### Computed values of band gaps for crystals that contain nitrogen

I used Quantum ESPRESSO 7.5 with rSCAN to calculate the band gaps of 11 crystals that contain nitrogen. The table collects the results. All calculations start from structures that I relaxed earlier with PBEsol. The mean atomic mass is listed for reference and follows from the formula alone.

| crystal | structure | band gap (eV) | mean atomic mass (u) |
|---|---|---|---|
| MgSiN2 | Pna2_1 | 4.6 | 20.10 |
| Y6ScAlN8 | P2/m | 0.6 | 44.84 |
| YNbSN2 | P-6m2 | 0.4 | 48.38 |
| ZnSiN2 | Pna2_1 | 3.8 | 30.37 |
| MgZnSi2N4 | Pc | 4.0 | 25.24 |
| WMoN2 | P6_3/mmc | 0.0 | 76.95 |
| Ru2NClF2 | Pmmm | 0.0 | 48.27 |
| Hf2Nb3C2N3 | C2/m | 0.0 | 70.17 |
| CaSi6N8 | Imm2 | 3.7 | 21.38 |
| Zr6CN5 | C2/m | 0.0 | 52.45 |
| Ti2CN | P4/mmm | 0.0 | 30.44 |

I would point to ZnSiN2 and Ti2CN, whose mean atomic mass is 30.37 u and 30.44 u, nearly the same, while the band gap is 3.8 eV for ZnSiN2 and 0.0 eV for Ti2CN. The mean atomic mass and the band gap tend to move in opposite directions, with some exceptions. I note YNbSN2 and Ti2CN as one departure from the rule. The mean atomic mass of YNbSN2 (48.38 u) is higher than that of Ti2CN (30.44 u), and still its band gap, 0.4 eV, is larger than 0.0 eV. For the crystals that contain silicon, 4 in all, the band gap averages 4.0 eV, while the others average 0.1 eV. Whether all of these crystals can actually be made is not settled by calculations like these, and some exist only on paper.